Crystals that contain germanium compared by minimum direct gap and shortest interatomic distance

Calculated values of minimum direct gap and shortest interatomic distance for 6 crystals that contain germanium are collected in the table. The calculations used PBE in the unnamed plane-wave code. Only the formula is needed for the mean atomic mass, so this column is not a calculated result.

| crystal | structure | minimum direct gap (eV) | shortest distance (Å) | mean atomic mass (u) |
|---|---|---|---|---|
| Ge2Sb2Te5 | P-3m1 | 0.58 | 3.000 | 114.1 |
| GeSe | wurtzite | 1.29 | 2.604 | 75.8 |
| BaAg2GeS4 | I-42m | 1.22 | 2.245 | 69.2 |
| Mg2Ge | antifluorite | 0.95 | 2.780 | 40.4 |
| GeO2 | P3_121 | 3.29 | 1.767 | 34.9 |
| GeF4 | I-43m | 6.08 | 1.714 | 29.7 |

The minimum direct gap is largest for GeF4 (6.08 eV) and smallest for Ge2Sb2Te5 (0.58 eV). A tendency is clear: where the shortest interatomic distance is larger, the minimum direct gap is mostly smaller. Compare GeSe with BaAg2GeS4: GeSe has the larger shortest interatomic distance, 2.604 Å against 2.245 Å, and still its minimum direct gap (1.29 eV) is larger than that of BaAg2GeS4 (1.22 eV).